### Band gaps of crystals that contain sulfur

This file holds band gaps for 13 crystals that contain sulfur. The values come from rev-vdW-DF2 calculations run in VASP. Structure relaxation was done with r2SCAN+rVV10 prior to the calculations listed here. Unlike the other values, the mean atomic mass does not come from the calculations. It is fixed by the formula.

| crystal | band gap (eV) | mean atomic mass (u) |
|---|---|---|
| In4Te3S3 (C2/m) | 0.00 | 93.83 |
| As4Te3S3 (C2/m) | 0.00 | 77.87 |
| H2C6S2I2O (P-1) | 0.00 | 31.38 |
| Ti2CS2 (I4/mmm) | 0.00 | 34.37 |
| ZnS (Cmcm) | 0.24 | 48.72 |
| W3Te5S (Cm) | 0.83 | 135.73 |
| W3Te4S2 (P1) | 0.86 | 125.12 |
| W3Te2S4 (P1) | 0.91 | 103.88 |
| PbS (Cmcm) | 1.04 | 119.63 |
| WS2 (R3m) | 1.05 | 82.65 |
| GeSnS3 (P2_1/c) | 1.38 | 57.50 |
| CS2 (rutile) | 2.78 | 25.38 |
| MgS (Cmcm) | 2.85 | 28.18 |

In this table, the band gap says little about the mean atomic mass.